Calculated values of the minimum direct gap and volume per atom for 7 crystals of three elements are summarized below. The calculations used optB88-vdW as implemented in CP2K.

| crystal | minimum direct gap (eV) | volume per atom (Å³) |
|---|---|---|
| GeSnTe2 (Pmn2_1) | 0.5 | 32.64 |
| Ga5As4P (Imm2) | 0.2 | 23.45 |
| LiAlSe2 (I-42d) | 3.0 | 23.35 |
| WMoSe4 (Pmmn) | 1.2 | 21.57 |
| NaIO4 (I4_1/a) | 1.4 | 14.47 |
| Si2SnO6 (C2) | 3.5 | 13.69 |
| MgSnO3 (cubic perovskite) | 1.7 | 13.12 |

Of all entries, GeSnTe2 shows the largest volume per atom and MgSnO3 the smallest, at 32.64 Å³ and 13.12 Å³ respectively. The minimum direct gap and the volume per atom broadly move in opposite directions: a larger minimum direct gap usually goes with a smaller volume per atom. An example that departs from the trend is LiAlSe2. Its minimum direct gap of 3.0 eV lies above the 1.4 eV of NaIO4, yet its volume per atom is larger: 23.35 Å³ against 14.47 Å³.